## Computed values for tellurium vacancies in crystals that contain sulfur: gap between filled and empty levels and maximum shift of a host atom

This table collects the calculated gap between filled and empty levels and maximum shift of a host atom of 10 tellurium vacancies in crystals that contain sulfur. All values come from PBE calculations carried out in VASP 6.6.1.

| crystal | crystal structure | defect | gap between filled and empty levels (eV) | max. shift of a host atom (Å) |
|---|---|---|---|---|
| Ge4SnTe4S | R3m | Te vacancy (site 1 of 4), cell of 29 atoms | 0.00 | 1.6 |
| Mg2ZnTe2S | P3m1 | Te vacancy (next to 4 Mg), cell of 23 atoms | 0.38 | 0.4 |
| Cd5HgTe3S3 | Pm | Te vacancy (site 2 of 3), cell of 23 atoms | 0.41 | 0.8 |
| Zn4Te2SeS | P3m1 | Te vacancy (site 1 of 2), cell of 31 atoms | 0.66 | 1.1 |
| BiSbTe2S | – | Te vacancy (next to 1 Bi and 2 Sb), sheet, cell of 19 atoms | 0.67 | 0.4 |
| Cd8Te6SeS | Pmm2 | Te vacancy (site 1 of 3), cell of 31 atoms | 0.70 | 1.1 |
| Zn4TeSe2S | P3m1 | Te vacancy, cell of 31 atoms | 0.81 | 0.6 |
| Cd2TeS | P-4m2 | Te vacancy, cell of 31 atoms | 0.91 | 0.8 |
| Mg3TeSeS | P3m1 | Te vacancy, cell of 53 atoms | 1.39 | 0.6 |
| Zn2BeTeS2 | Imm2 | Te vacancy, cell of 29 atoms | 1.85 | 0.7 |

There is no evident connection here between maximum shift of a host atom and gap between filled and empty levels.